### Crystals that contain tin: calculated elastic constant C44, longitudinal speed of sound and transverse speed of sound

Using UPET with PET-OMAD-S+D3(BJ), I obtained elastic constant C44, longitudinal speed of sound and transverse speed of sound for 11 crystals that contain tin. These are listed in the table.

| crystal | structure | C44 (GPa) | longitudinal speed of sound (km/s) | transverse speed of sound (km/s) |
|---|---|---|---|---|
| SrSnO3 | cubic perovskite | 82 | 6.68 | 3.860 |
| Si7SnC8 | R3m | 126 | 10.16 | 6.197 |
| Ge3Sn3N8 | P-6 | 51 | 5.43 | 3.092 |
| Mg4Si3SnN8 | P3m1 | 64 | 8.24 | 4.525 |
| BaSnO3 | cubic perovskite | 97 | 6.32 | 3.706 |
| Mg4SiSn3N8 | P3m1 | 42 | 6.53 | 3.308 |
| MgSnN2 | I-42d | 90 | 6.37 | 3.361 |
| Si4SnC5 | R3m | 117 | 9.51 | 5.783 |
| Si5SnC6 | P31m | 132 | 9.97 | 6.155 |
| SnC7 | P-43m | 250 | 10.13 | 6.085 |
| MgSnN2 | R3m | 45 | 6.25 | 3.301 |

Crystals with a higher transverse speed of sound mostly have a higher elastic constant C44 as well. An exception is Si7SnC8: its transverse speed of sound (6.197 km/s) is higher than that of SnC7 (6.085 km/s), yet its elastic constant C44 (126 GPa) is lower than that of SnC7 (250 GPa). I separated the 4 crystals that contain carbon from the rest. Their mean elastic constant C44 is 156 GPa, that of the rest 67 GPa.